# Summary of band gaps for crystals of three elements

For 8 crystals of three elements we calculated the band gaps with rSCAN, running VASP, and the results are summarised below. The mean atomic mass follows from the formula alone and needs no calculation.

\begin{tabular}{lrrr}
\hline
crystal & structure & band gap (eV) & mean atomic mass (u) \\
\hline
LiCoO2 & R-3m & 1.8 & 24 \\
CaCdO2 & P4/mmm & 1.0 & 46 \\
Zn3HgS4 & P-4m2 & 1.6 & 66 \\
NiIrSi2 & Pmm2 & 0.0 & 77 \\
TiTa3C4 & Pm-3m & 0.0 & 80 \\
Ga3SbAs2 & P3m1 & 0.0 & 80 \\
CsSnBr3 & cubic perovskite & 0.7 & 98 \\
AlInBi2 & P-4m2 & 0.0 & 140 \\
\hline
\end{tabular}

On the whole, the band gap is smaller where the mean atomic mass is higher. Not every pair fits. CsSnBr3 has a mean atomic mass of 98 u and NiIrSi2 one of 77 u, yet the band gap of CsSnBr3 (0.7 eV) is larger than that of NiIrSi2 (0.0 eV).